For 9 crystals that contain selenium, the transverse speed of sound, band gap and formation energy were calculated with PBEsol using the unnamed plane-wave code. The results are given in the table below. The mean atomic mass in the table was obtained from the chemical formula and was not a result of the calculations.

\begin{tabular}{lrrrrr}
\hline
crystal & structure & transverse speed of sound (km/s) & mean atomic mass (u) & band gap (eV) & formation energy (eV/atom) \\
\hline
HgCdSe2 & P3m1 & 1.434 & 118 & 0.00 & -0.383 \\
MgZnCd2Te2Se2 & P1 & 1.772 & 91 & 1.04 & -0.612 \\
Al2Ag2Se3S & C2 & 1.923 & 67 & 1.27 & -0.619 \\
Pb5SeS4 & C2/m & 2.024 & 124 & 0.19 & -0.556 \\
CdCu2SiSeO3 & Cm & 2.184 & 49 & 0.00 & -1.090 \\
Mg2TeSe & P-6m2 & 2.400 & 64 & 1.14 & -1.013 \\
BeCdSeS & Pmm2 & 2.484 & 58 & 1.51 & -0.697 \\
Y4Se3 & R-3m & 2.539 & 85 & 0.00 & -1.586 \\
Nb5Se4 & I4/m & 2.763 & 87 & 0.00 & -0.770 \\
\hline
\end{tabular}

- Crystals with a higher transverse speed of sound generally had a lower formation energy, although the trend was not strict.
- Compared with CdCu2SiSeO3, BeCdSeS had a higher transverse speed of sound (2.484 km/s against 2.184 km/s) but a higher formation energy (−0.697 eV/atom against −1.090 eV/atom), contrary to the trend.
- Grouping the crystals showed that the 4 that contain cadmium had an average transverse speed of sound of 1.969 km/s, while the remaining ones had an average of 2.330 km/s.
- With 2.763 km/s, Nb5Se4 showed the highest transverse speed of sound of all entries. At the other end, the transverse speed of sound of HgCdSe2 was 1.434 km/s.